The table below lists the maximum atomic spin moment and degree of spin polarisation near the Fermi level of 6 crystals of space group P-4m2, calculated with r2SCAN in GPAW 26.7.0. The geometries used here come from an earlier relaxation with PBE.

| crystal | max. spin moment of an atom (μB) | degree of spin polarisation (%) |
|---|---|---|
| RbScFeN2 | 3.3 | 1.6 |
| Li2VTe2 | 2.5 | 100.0 |
| Li2VSe2 | 2.5 | 100.0 |
| Ga2Fe3Mo3C2 | 2.4 | 26.5 |
| Cr3Ga2Fe3C2 | 2.3 | 23.6 |
| RbScCuN2 | 0.4 | 34.7 |

Of the crystals listed, RbScFeN2 has the largest maximum atomic spin moment, at 3.3 μB, while RbScCuN2 has the smallest, at 0.4 μB. Comparing the degree of spin polarisation near the Fermi level with the maximum atomic spin moment across the table, no consistent relation emerges. A mean maximum atomic spin moment of 2.7 μB is found for the 3 crystals that contain iron, compared with 1.8 μB for the remainder.